# Elastic constant C12 and elastic constant C33 of crystals of three elements

Here are 15 crystals of three elements. Their elastic constant C12 and elastic constant C33 were calculated with PET-OMAD-S in UPET.

```
crystal   structure  C12 (GPa)  C33 (GPa)
BaLi2Ga2     I4/mmm        4.0      48.96
K3SbS3          R3c       15.8      14.96
RbTcO4       I4_1/a       16.5      26.95
Na5ICl4      P4/mmm       19.6      67.90
Al2SbP        P-4m2       30.3      95.70
MgHgSe2       P-4m2       32.0      53.21
Zn3HgSe4       P3m1       43.7     113.89
Cd2SnS3      I4/mmm       60.5     136.74
Al4AuPd        R-3m       82.1     169.69
GaAuO2         R-3m       96.3     437.13
HgAs2O6       P-31m      138.8     146.55
ZnNiCu2      P4/mmm      140.6     212.60
VMoC          I-4m2      142.8     159.20
TiTaAg2       P-6m2      154.1     248.58
V6PN2          P312      157.4     351.86
```

GaAuO2 tops the table in elastic constant C33 with 437.13 GPa, while K3SbS3 sits at the bottom with 14.96 GPa. The elastic constant C12 and the elastic constant C33 tend to move together: higher elastic constant C12, higher elastic constant C33. An exception: VMoC has a higher elastic constant C12 than GaAuO2 (142.8 GPa, 96.3 GPa), and still its elastic constant C33 is lower (159.20 GPa, 437.13 GPa).